## Fermi velocity and density of states near the Fermi level of crystals of two elements

Below you'll find the Fermi velocity and density of states near the Fermi level of 8 crystals of two elements. Everything was calculated in VASP at the r2SCAN level. For the structures, we started from ones relaxed with PBEsol. The mean atomic mass follows directly from the chemical formula, so no calculation was needed for it.

| crystal | structure | mean Fermi velocity (×10⁵ m/s) | mean atomic mass (u) | DOS within 0.2 eV of the Fermi level (states/eV per atom) |
|---|---|---|---|---|
| Ta3Zn | Pmm2 | 3.17 | 152 | 0.8 |
| Ti2Co | I4/mmm | 3.54 | 52 | 0.7 |
| CuRh | P3m1 | 3.60 | 83 | 1.0 |
| FeNi | C2/m | 3.77 | 57 | 0.7 |
| CaSi | Cmcm | 3.98 | 34 | 0.4 |
| TiAg | P4/nmm | 4.68 | 78 | 0.4 |
| TaAs2 | I4/mmm | 9.52 | 110 | 0.4 |
| CuSn | NiAs type | 11.85 | 91 | 0.3 |

The range of density of states near the Fermi level runs from 0.3 states/eV per atom for CuSn up to 1.0 states/eV per atom for CuRh. Crystals with a higher density of states near the Fermi level mostly have a lower Fermi velocity. CuRh and Ta3Zn don't follow the trend. The density of states near the Fermi level of CuRh is 1.0 states/eV per atom, that of Ta3Zn 0.8 states/eV per atom, yet CuRh has the higher Fermi velocity: 3.60 ×10⁵ m/s against 3.17 ×10⁵ m/s.